For 10 crystals with the fcc structure we calculated the density, elastic constant C11, lattice parameter a and elastic constant C44 with SevenNet-l3i5, using SevenNet, and the results are collected in the following table.

| crystal | density (g/cm³) | C11 (GPa) | a (Å) | C44 (GPa) |
|---|---|---|---|---|
| Al | 2.720 | 103.6 | 4.039 | 15.65 |
| Th | 11.997 | 82.1 | 5.046 | 22.18 |
| Ti | 4.586 | 114.4 | 4.108 | 16.14 |
| Tc | 11.102 | 350.9 | 3.884 | 63.02 |
| Sb | 7.382 | 50.0 | 4.785 | 11.49 |
| Li | 0.573 | 11.3 | 4.317 | 8.19 |
| Pt | 20.600 | 295.2 | 3.977 | 77.66 |
| Rh | 12.000 | 347.2 | 3.848 | 147.58 |
| Co | 8.946 | 131.9 | 3.524 | 116.77 |
| Cu | 8.949 | 182.6 | 3.613 | 63.27 |

The elastic constant C11 and the elastic constant C44 mostly rise together here. Not every pair fits. Tc has an elastic constant C11 of 350.9 GPa and Co one of 131.9 GPa, so the elastic constant C11 of Tc is higher, but the elastic constant C44 of Tc is lower: 63.02 GPa, compared with 116.77 GPa for Co. Tc (350.9 GPa) and Rh (347.2 GPa) match closely in elastic constant C11. In elastic constant C44 they are clearly apart, with 63.02 GPa and 147.58 GPa.